For 11 crystals of space group P6/mmm, heat capacity at 300 K, minimum optical phonon frequency and lattice parameter c were calculated with PBEsol, using Quantum ESPRESSO. The results are tabulated below.

```
crystal,isobaric heat capacity at 300 K (J/(K·mol of atoms)),min. optical phonon at Γ (cm⁻¹),c (Å)
SrZn5,25.3,93.7,4.1681
YGa2,24.4,35.2,4.0352
YB2,18.3,356.5,3.8218
TaB2,16.8,415.0,3.2849
MgB2,16.4,342.6,3.4910
ScB2,16.3,427.7,3.4829
AlB2,16.3,297.3,3.2598
HfB2,16.1,450.8,3.4523
ZrB2,16.1,461.2,3.5077
VB2,15.2,487.4,2.9876
TiB2,14.5,526.0,3.1850
```

Heat capacity at 300 K is highest for SrZn5, at 25.3 J/(K·mol of atoms), and lowest for TiB2, at 14.5 J/(K·mol of atoms). Crystals with a higher minimum optical phonon frequency mostly have a lower heat capacity at 300 K. The tendency does not hold for TaB2 and AlB2. Despite a higher minimum optical phonon frequency (415.0 cm⁻¹ against 297.3 cm⁻¹), TaB2 has a higher heat capacity at 300 K, 16.8 J/(K·mol of atoms) against 16.3 J/(K·mol of atoms).